Here are the distance to the site's neighbours and change in volume per atom of 6 fluorine-doped crystals, as obtained from rev-vdW-DF2 calculations with VASP 6.6.1.

```
crystal	crystal structure	defect	mean distance to neighbours (Å)	change in volume (%)
Mg2H2O3	P-3m1	F-doped, cell of 28 atoms	2.278	24.7
C	R-3m	F-doped, cell of 32 atoms	1.984	4.2
AlClO	Pmmn	F-doped, cell of 24 atoms	2.251	3.0
ZnPbS2	R3m	F-doped, cell of 28 atoms	2.267	-1.3
GeSnO2	P4/nmm	F-doped, cell of 32 atoms	2.343	-1.6
Sn2H2S	C2/m	F-doped, cell of 30 atoms	3.023	-2.0
```

The extremes of the change in volume per atom are F-doped Mg2H2O3 at 24.7 % and F-doped Sn2H2S at -2.0 %. There is a tendency for the distance to the site's neighbours to be smaller where the change in volume per atom is larger. An exception to this is F-doped Mg2H2O3 compared with F-doped AlClO. Its change in volume per atom is larger (24.7 % against 3.0 %), and still its distance to the site's neighbours (2.278 Å) is larger than that of F-doped AlClO (2.251 Å).